### Elastic constant C44 and elastic constant C11 of crystals of space group R-3m that contain rhodium

We calculated the elastic constant C44 and elastic constant C11 of 7 crystals of space group R-3m that contain rhodium with MACE-MPA-0, using MACE 0.3.16. The results are collected in the table. The mean atomic mass needed no calculation beyond the formula.

```
crystal     C44 (GPa)  C11 (GPa)  mean atomic mass (u)
Co2RhIr         115.2     502.73                   103
Co2RhRu         113.1     454.20                    80
Co2PtRh          99.9     416.33                   104
Co2NiRh          93.0     386.47                    70
Al2Cu3Rh3        17.2     241.96                    69
Hf2Al3Rh         88.4     233.81                    90
Li2ScTaRh4       49.4     226.16                    81
```

Of the crystals in the table, Co2RhIr had the highest elastic constant C11 (502.73 GPa) and Li2ScTaRh4 the lowest elastic constant C11 (226.16 GPa). Crystals with a higher elastic constant C44 mostly had a higher elastic constant C11 as well, though not in every case. Hf2Al3Rh and Al2Cu3Rh3 went against the tendency. The elastic constant C44 was higher for Hf2Al3Rh (88.4 GPa) than for Al2Cu3Rh3 (17.2 GPa), while the elastic constant C11 of Hf2Al3Rh (233.81 GPa) was lower than that of Al2Cu3Rh3 (241.96 GPa).